### Indium-doped crystals: maximum gap near the Fermi level and change in volume per atom

Here are the maximum gap near the Fermi level and change in volume per atom of 12 indium-doped crystals, as obtained from PBEsol calculations with the unnamed code.

| crystal | crystal structure | defect | max. gap near the Fermi level (eV) | change in volume (%) |
|---|---|---|---|---|
| SnPb4Se5 | R-3m | In-doped, cell of 30 atoms | 0.31 | -0.939 |
| ZnCd4Te4Se | I-4m2 | In-doped, cell of 50 atoms | 0.48 | 0.784 |
| Mg3BN3 | P6_3/mmc | In-doped, cell of 56 atoms | 1.16 | 2.334 |
| TiSiC2 | R3m | In-doped, cell of 28 atoms | 1.26 | 3.170 |
| KMgScN2 | P-4m2 | In-doped, cell of 40 atoms | 1.31 | 2.712 |
| MgZnO2 | C2/m | In-doped, cell of 24 atoms | 1.48 | 5.106 |
| SiGeSn2O8 | Cmm2 | In-doped, cell of 48 atoms | 1.53 | 0.572 |
| BaCaW2O8 | I-4 | In-doped, cell of 48 atoms | 1.88 | 0.252 |
| MgGeN2 | Pna2_1 | In-doped, cell of 32 atoms | 2.35 | 2.621 |
| MgZnGe2O6 | R3 | In-doped, cell of 40 atoms | 2.62 | 3.147 |
| SiGe3O8 | C2 | In-doped, cell of 48 atoms | 3.40 | 1.838 |
| AlN | wurtzite | In-doped, cell of 48 atoms | 3.70 | 1.728 |

The extremes of the change in volume per atom are In-doped MgZnO2 at 5.106 % and In-doped SnPb4Se5 at -0.939 %. I could not find a consistent link between the change in volume per atom and the maximum gap near the Fermi level in these data.